The volume per atom and density of crystals of space group R-3m

For 9 crystals of space group R-3m we compute the volume per atom and density with PBEsol, using VASP, and collect the results in the table below. The column of mean atomic masses follows from the formulas and owes nothing to the calculations.

```
crystal  volume per atom (Å³)  density (g/cm³)  mean atomic mass (u)
PtIr                    14.54             22.1                193.65
Nb2BiN                  16.50             10.3                102.20
SbAs                    23.91              6.8                 98.34
ScTlH6                   8.50              6.2                 31.92
Sr2SeS                  28.26              4.2                 71.57
Ti2Si                   16.83              4.1                 41.27
SbAsH6                  13.14              3.2                 25.34
Ca2F                    24.71              2.2                 33.05
CaSiH6                   8.41              1.8                  9.28
```

- The table shows a general tendency for the mean atomic mass to rise as the density rises.
- Compare ScTlH6 with Ti2Si. The density of ScTlH6 is higher (6.2 g/cm³ against 4.1 g/cm³), while its mean atomic mass is lower (31.92 u against 41.27 u).
- Density equals mean atomic mass over volume per atom. The atoms of Ti2Si are heavier than those of ScTlH6, but the volume per atom, 16.83 Å³ against 8.50 Å³, is larger still in proportion, and so Ti2Si is the less dense crystal.